**Table of distance to the site's neighbours, maximum atomic spin moment and maximum gap near the Fermi level for point defects in crystals that contain nitrogen**

For 9 point defects in crystals that contain nitrogen, the distance to the site's neighbours, maximum atomic spin moment and maximum gap near the Fermi level were calculated with PBEsol using Quantum ESPRESSO 7.5, and the results are collected below.

```
crystal     crystal structure                      defect  mean distance to neighbours (Å)  max. spin moment of an atom (μB)  max. gap near the Fermi level (eV)
Ba2H3NO6                P-62m  La-doped, cell of 24 atoms                             2.71                              0.16                               3.113
GaInN2                   P3m1  Si-doped, cell of 36 atoms                             2.32                              0.16                               0.286
YAlIn2N4                   Pm  Cd-doped, cell of 32 atoms                             2.27                              0.14                               0.765
GaN                  wurtzite  Na-doped, cell of 36 atoms                             2.23                              0.27                               1.589
SiN2                     Pa-3  Sb-doped, cell of 24 atoms                             2.15                              0.14                               2.614
AlBN2                  Pmc2_1                    12.5% Hg                             2.13                              0.16                               3.193
ScAl2Ga3N6                 Cm                     5.56% C                             2.02                              0.41                               1.788
Si3Ge3N8                  P-6                     6.25% C                             1.85                              0.38                               2.070
Sr2ZnN2                I4/mmm  Al-doped, cell of 25 atoms                             1.77                              0.06                               0.226
```

No clear trend connects distance to the site's neighbours with maximum gap near the Fermi level in this set. The distance to the site's neighbours is largest for La-doped Ba2H3NO6, at 2.71 Å, and smallest for Al-doped Sr2ZnN2, at 1.77 Å.